Calculated formation energy, volume per atom and density of crystals that contain iridium

For 15 crystals that contain iridium, formation energy, volume per atom and density were calculated with MACE-MPA-0 using MACE. The results are given below.

```
crystal,structure,formation energy (eV/atom),volume per atom (Å³),density (g/cm³)
CsIrS2,R-3m,-0.3399,26.8,6.04
IrTe2,C2/m,-0.3257,24.7,10.01
ThGaIr,P-62m,-0.9256,20.6,13.24
IrMoSi,half-Heusler,-0.2892,16.8,10.42
TiAlIr4,F-43m,-0.2063,16.0,14.58
NiPd2IrGe4,Pm,-0.3651,15.7,9.99
Al3Ir,R-3m,-0.3538,15.2,7.46
IrMo,Pmma,-0.3347,14.9,16.08
NiIrRuSi6,P3m1,-0.3913,14.8,6.48
Ir8SiGe3,Pmm2,-0.0669,14.4,17.10
Ir4SiGe,P-6m2,-0.1392,14.2,16.92
Co3Ir2Si10,C2/m,-0.4758,14.0,6.65
CoNiIrSi6,I4mm,-0.4622,14.0,6.32
CuIr,R-3m,0.0931,13.4,15.87
NiIr,P3m1,0.0684,13.0,16.04
```

Of all entries, CuIr shows the highest formation energy (0.0931 eV/atom) and ThGaIr the lowest (-0.9256 eV/atom). A higher formation energy mostly goes with a higher density in this table.

CsIrS2 and ThGaIr do not follow this tendency. CsIrS2 has the higher formation energy (-0.3399 eV/atom against -0.9256 eV/atom), but its density is lower (6.04 g/cm³ against 13.24 g/cm³). CsIrS2 and IrMo are nearly matched in formation energy, at -0.3399 eV/atom and -0.3347 eV/atom. Their density values, 6.04 g/cm³ and 16.08 g/cm³, are not.

Limitation: calculations like these say nothing about whether every crystal listed can be made. Several exist only on paper.